**Calculated effective hole mass and band gap for crystals that contain magnesium**

Here we have 8 crystals that contain magnesium, and the table gives their effective hole mass and band gap as we calculate them with PBEsol in GPAW 26.7.0. Unlike the other columns, the mean atomic mass follows from the formula rather than from the calculations.

\begin{tabular}{lrrr}
\hline
crystal & mean atomic mass (u) & hole mass (mₑ) & band gap (eV) \\
\hline
CaMgH4 (I4\_1md) & 11.40 & 1.2 & 2.943 \\
MgZnSi2N4 (Pc) & 25.24 & 1.1 & 3.487 \\
Mg3CdO4 (Cm) & 31.17 & 2.3 & 1.341 \\
Mg3CdO4 (P3m1) & 31.17 & 1.2 & 1.171 \\
MgTiS3 (R-3) & 33.67 & 0.5 & 0.769 \\
MgGa2S4 (Cccm) & 41.71 & 0.6 & 2.026 \\
Mg4Cd4Te3SeS4 (Imm2) & 71.05 & 0.3 & 0.925 \\
Mg6Te5Se (P31m) & 71.90 & 0.5 & 2.286 \\
\hline
\end{tabular}

- Effective hole mass and mean atomic mass tend to pull in opposite directions here: a larger effective hole mass usually comes with a lower mean atomic mass.
- Mg3CdO4 (Cm) breaks this: its effective hole mass is 2.3 mₑ against 1.2 mₑ for CaMgH4, so it has the larger effective hole mass, yet its mean atomic mass of 31.17 u is higher than the 11.40 u of CaMgH4.
- If we scan the effective hole mass column, Mg3CdO4 (Cm) comes out on top and Mg4Cd4Te3SeS4 ends up at the bottom.

Band gaps from PBEsol usually come out smaller than measured ones.